Here you find 8 crystals of three elements with their density and formation energy, each calculated with SevenNet-0 in SevenNet 0.13.0.

```
crystal,structure,density (g/cm³),formation energy (eV/atom)
Al2Ga3Sb5,R3m,4.797,-0.1605
YAlO3,R3m,4.486,-3.2283
NaAgCl2,P4/mmm,3.735,-1.2077
KAlF4,I-4m2,2.378,-3.2380
CoNi2Cu,Pmm2,8.947,0.0746
GaAg2Pt,F-43m,12.076,-0.1833
TaSO,Cmmm,8.244,-1.7731
MgZn3O4,Pmn2_1,4.777,-1.7719
```

Of all entries, GaAg2Pt shows the highest density (12.076 g/cm³) and KAlF4 the lowest (2.378 g/cm³). Sort the table by density, and the formation energy mostly increases along with it.

Compare TaSO and NaAgCl2: the density is 8.244 g/cm³ for TaSO and 3.735 g/cm³ for NaAgCl2, while the formation energy is -1.7731 eV/atom and -1.2077 eV/atom. So TaSO has the higher density but a lower formation energy. If you average the density over the 3 crystals that contain aluminium, you get 3.887 g/cm³. For the remaining crystals you get 7.556 g/cm³. The density is 4.797 g/cm³ for Al2Ga3Sb5 and 4.777 g/cm³ for MgZn3O4, almost equal. The formation energy, however, is -0.1605 eV/atom for Al2Ga3Sb5 and -1.7719 eV/atom for MgZn3O4.